Listed here are 8 point defects in crystals that contain molybdenum with their defect formation energy and gap between filled and empty levels. The values come from calculations with PBEsol, run in SIESTA.

```
crystal   crystal structure                                            defect  defect formation energy (eV)  gap between filled and empty levels (eV)
WMoPb2O8                I-4         O vacancy (next to 1 W), cell of 23 atoms                         5.278                                     0.978
W2MoSi6                C222                      Mo vacancy, cell of 35 atoms                         2.862                                     0.000
W3MoO12                P4mm  Mo-on-W antisite (site 3 of 3), cell of 32 atoms                         0.967                                     0.035
SrMoSnO6               P312                 Sn interstitial, cell of 28 atoms                         1.666                                     0.077
MoTe2                     –        Mo-on-Te antisite, sheet, cell of 36 atoms                         3.806                                     0.226
MoS2                      –               Mo vacancy, sheet, cell of 35 atoms                         4.447                                     0.078
MoSeS                     –        Mo-on-Se antisite, sheet, cell of 36 atoms                         5.002                                     0.223
WMoO6                  P4mm                Mo-on-W antisite, cell of 32 atoms                         0.956                                     0.020
```

Crystals with a larger gap between filled and empty levels tend to have a higher defect formation energy as well. The Mo-on-W antisite in W3MoO12 runs against this tendency: its gap between filled and empty levels of 0.035 eV is larger than that of the Mo vacancy in W2MoSi6 (0.000 eV), yet its defect formation energy, 0.967 eV, is lower than the 2.862 eV of the Mo vacancy in W2MoSi6. Similar gap between filled and empty levels does not imply similar defect formation energy: the Sn interstitial in SrMoSnO6 (0.077 eV, 1.666 eV) and the Mo vacancy in MoS2 (0.078 eV, 4.447 eV) show this.

Each defect is neutral, and its energy assumes that atoms are exchanged with the pure elements.